The formation energy and elastic constant C13 shown here were calculated for 14 crystals of two elements with SIESTA at the PBE level.

```
crystal  structure  formation energy (eV/atom)  C13 (GPa)
Li2Ag          R3m                     -0.1070       14.3
NbO2      P4_2/mnm                     -2.5482      169.5
TaC          P-62m                     -0.1813      209.8
TaAs        I4_1md                     -0.4869      123.8
TaN        WC type                     -1.3458      150.5
PdO       P4_2/mmc                     -0.4963      145.3
AlSb      wurtzite                     -0.1893       22.8
Al2Mo       I4/mmm                     -0.0801      105.5
NbP         I4_1md                     -1.0363      126.9
ZrN      NiAs type                     -1.9188      115.6
SiPb3       P6_3mc                      0.4037       25.2
BaLi5       P6/mmm                     -0.0074        8.4
Al3Co       P4/mmm                     -0.2620       66.7
Si2Sn        P-3m1                      0.1993       29.6
```

TaC and BaLi5 mark the two ends of the range in elastic constant C13, with 209.8 GPa and 8.4 GPa. A higher formation energy tends to come with a lower elastic constant C13. TaC and ZrN go against this. TaC has the higher formation energy (-0.1813 eV/atom against -1.9188 eV/atom), yet its elastic constant C13, 209.8 GPa, is higher than that of ZrN, 115.6 GPa. The 3 crystals that contain tantalum have a mean elastic constant C13 of 161.4 GPa, the others one of 75.4 GPa.